**Table of change in volume per atom, distance to the site's neighbours and substitution energy for sodium-doped crystals**

The table below lists the change in volume per atom, distance to the site's neighbours and substitution energy of 10 sodium-doped crystals, all of which I calculated with r2SCAN+rVV10 in the unnamed plane-wave code.

| crystal | crystal structure | defect | change in volume (%) | mean distance to neighbours (Å) | substitution energy (eV) |
|---|---|---|---|---|---|
| SnPb5Te4S2 | Pm | Na-doped, cell of 24 atoms | -1.546 | 3.1079 | -0.67 |
| K2PdCl4 | P4/mmm | Na-doped, cell of 28 atoms | -2.122 | 3.0578 | 0.64 |
| InSe | P-6m2 | Na-doped, cell of 32 atoms | -0.124 | 2.9973 | 1.67 |
| MoS2 | P6_3/mmc | Na-doped, cell of 54 atoms | 0.947 | 2.5782 | 5.65 |
| ZrO2 | P2_1/c | Na-doped, cell of 24 atoms | 1.951 | 2.3164 | 12.24 |
| BiFeO3 | R3c | Na-doped, cell of 40 atoms | 0.421 | 2.2095 | 1.76 |
| Hf2Ti5NbSi8 | Pmm2 | Na-doped, cell of 32 atoms | 0.567 | 2.9461 | 2.27 |
| LiO | P6_3/mmc | Na-doped, cell of 72 atoms | 1.654 | 2.2234 | 0.90 |
| ZrS2 | CdI2 type | Na-doped, cell of 27 atoms | -0.443 | 2.7339 | 6.85 |
| PtSe2 | CdI2 type | Na-doped, cell of 54 atoms | -1.924 | 2.7525 | 0.92 |

- Of all the crystals in the table, Na-doped SnPb5Te4S2 has the largest distance to the site's neighbours (3.1079 Å) and Na-doped BiFeO3 the smallest (2.2095 Å).
- In general I found that a larger change in volume per atom goes together with a smaller distance to the site's neighbours, but not in every case.
- I noticed at least one case that does not fit. With -0.124 %, the change in volume per atom of Na-doped InSe is larger than the -1.924 % of Na-doped PtSe2, but the distance to the site's neighbours of Na-doped InSe is larger, at 2.9973 Å against 2.7525 Å.
- The comparison of Na-doped MoS2 with Na-doped BiFeO3 breaks the tendency too: Na-doped MoS2 has a larger change in volume per atom, 0.947 % rather than 0.421 %, but a distance to the site's neighbours that is larger, 2.5782 Å rather than 2.2095 Å.
- I split the table into the 3 crystals that contain oxygen and the rest. The first group has a mean distance to the site's neighbours of 2.2498 Å, the second one of 2.8820 Å.

Here the defects carry no charge, and their energies assume that atoms are exchanged with the pure elements.